## Density of states near the Fermi level and change in volume per atom computed for point defects in crystals that contain nickel

This section treats 16 point defects in crystals that contain nickel. The table gives their density of states near the Fermi level and change in volume per atom, each computed with PBEsol in VASP 6.6.1.

| crystal | crystal structure | defect | DOS within 0.4 eV of the Fermi level (states/eV per atom) | change in volume (%) |
|---|---|---|---|---|
| FeNi | C2 | 16.7% Co | 1.02 | -0.687 |
| Al4NiCu3 | P4/mmm | 6.25% In | 0.24 | 1.917 |
| Ta6Ni16Si7 | Fm-3m | Bi-doped, cell of 29 atoms | 0.72 | 4.005 |
| Ni2B | I4/mcm | Pt-doped, cell of 24 atoms | 0.64 | 2.966 |
| YNi2B2C | I4/mmm | 25% Au | 0.46 | 6.740 |
| ScNi2 | cubic Laves | Hf-doped, cell of 24 atoms | 0.77 | -0.031 |
| FeNiAs4 | R-3m | P-doped, cell of 24 atoms | 0.57 | -0.989 |
| Ni5Pt2 | R-3m | 20% Fe | 1.29 | 1.074 |
| MnFeNi4Pd2 | P4/mmm | 12.5% Cu, +0.5% biaxial strain in the (001) plane | 0.82 | -0.915 |
| FeNi5Pt2 | P4/mmm | 10% Pd | 1.22 | 2.372 |
| MnFeCo3Ni3 | P4mm | 16.7% Ir | 1.15 | 2.716 |
| ScNi5 | P6/mmm | 3.33% Mn | 1.14 | 0.654 |
| NiPd | R-3m | 6.25% In | 1.42 | 1.055 |
| ZrNi2 | cubic Laves | 12.5% Ti | 1.05 | -1.274 |
| CoNiSi4 | R-3m | Al-doped, cell of 24 atoms | 0.22 | 0.921 |
| NiSi2 | fluorite | 25% Cu | 0.32 | 3.284 |

Among these crystals, YNi2B2C with 25% Au has the largest change in volume per atom, 6.740 %, and ZrNi2 with 12.5% Ti the smallest, -1.274 %. We find no clear connection between the change in volume per atom and the density of states near the Fermi level of these crystals.